### Density of states near the Fermi level and maximum atomic spin moment of films with (111) faces

This table holds calculated density of states near the Fermi level and maximum atomic spin moment for 14 films with (111) faces. The method is WC, the program FLEUR MaX-R8.1. Before these calculations, all structures had been relaxed with PBEsol.

```json
[
  {"crystal": "GaNi3(111)", "crystal structure": "Cu3Au type", "film": "4.1 Å", "DOS within 0.2 eV of the Fermi level (states/eV per atom)": 1.242, "max. spin moment of an atom (μB)": 0.41},
  {"crystal": "Mo3Se2O4(111)", "crystal structure": "–", "film": "8 Å, Se at the surface", "DOS within 0.2 eV of the Fermi level (states/eV per atom)": 0.543, "max. spin moment of an atom (μB)": 1.24},
  {"crystal": "Fe3Ni(111)", "crystal structure": "Cu3Au type", "film": "4.0 Å", "DOS within 0.2 eV of the Fermi level (states/eV per atom)": 1.159, "max. spin moment of an atom (μB)": 2.69},
  {"crystal": "Ni(111)", "crystal structure": "fcc", "film": "14.0 Å", "DOS within 0.2 eV of the Fermi level (states/eV per atom)": 1.683, "max. spin moment of an atom (μB)": 0.68},
  {"crystal": "Mn3Ge(111)", "crystal structure": "Cu3Au type", "film": "8.3 Å", "DOS within 0.2 eV of the Fermi level (states/eV per atom)": 1.317, "max. spin moment of an atom (μB)": 2.04},
  {"crystal": "ZrTi(111)", "crystal structure": "–", "film": "10 Å, Ti at the surface", "DOS within 0.2 eV of the Fermi level (states/eV per atom)": 1.631, "max. spin moment of an atom (μB)": 0.71},
  {"crystal": "Mo3S2O4(111)", "crystal structure": "–", "film": "8 Å, S at the surface", "DOS within 0.2 eV of the Fermi level (states/eV per atom)": 0.661, "max. spin moment of an atom (μB)": 1.23},
  {"crystal": "FeRu(111)", "crystal structure": "–", "film": "8 Å, Ru at the surface", "DOS within 0.2 eV of the Fermi level (states/eV per atom)": 1.522, "max. spin moment of an atom (μB)": 0.06},
  {"crystal": "FeNi3(111)", "crystal structure": "Cu3Au type", "film": "4.0 Å", "DOS within 0.2 eV of the Fermi level (states/eV per atom)": 1.137, "max. spin moment of an atom (μB)": 2.84},
  {"crystal": "Co(111)", "crystal structure": "fcc", "film": "18.0 Å", "DOS within 0.2 eV of the Fermi level (states/eV per atom)": 1.070, "max. spin moment of an atom (μB)": 1.76},
  {"crystal": "Fe(111)", "crystal structure": "bcc", "film": "4.0 Å", "DOS within 0.2 eV of the Fermi level (states/eV per atom)": 1.318, "max. spin moment of an atom (μB)": 2.72},
  {"crystal": "Fe3Pt(111)", "crystal structure": "Cu3Au type", "film": "6.4 Å", "DOS within 0.2 eV of the Fermi level (states/eV per atom)": 1.304, "max. spin moment of an atom (μB)": 2.81},
  {"crystal": "GaFe3(111)", "crystal structure": "Cu3Au type", "film": "8.3 Å", "DOS within 0.2 eV of the Fermi level (states/eV per atom)": 0.995, "max. spin moment of an atom (μB)": 2.43},
  {"crystal": "VNi2Si3(111)", "crystal structure": "–", "film": "12 Å, V at the surface", "DOS within 0.2 eV of the Fermi level (states/eV per atom)": 0.597, "max. spin moment of an atom (μB)": 1.22}
]
```

Across this table, density of states near the Fermi level and maximum atomic spin moment are not clearly related. FeNi3(111) has the largest maximum atomic spin moment, 2.84 μB, and FeRu(111) the smallest, 0.06 μB.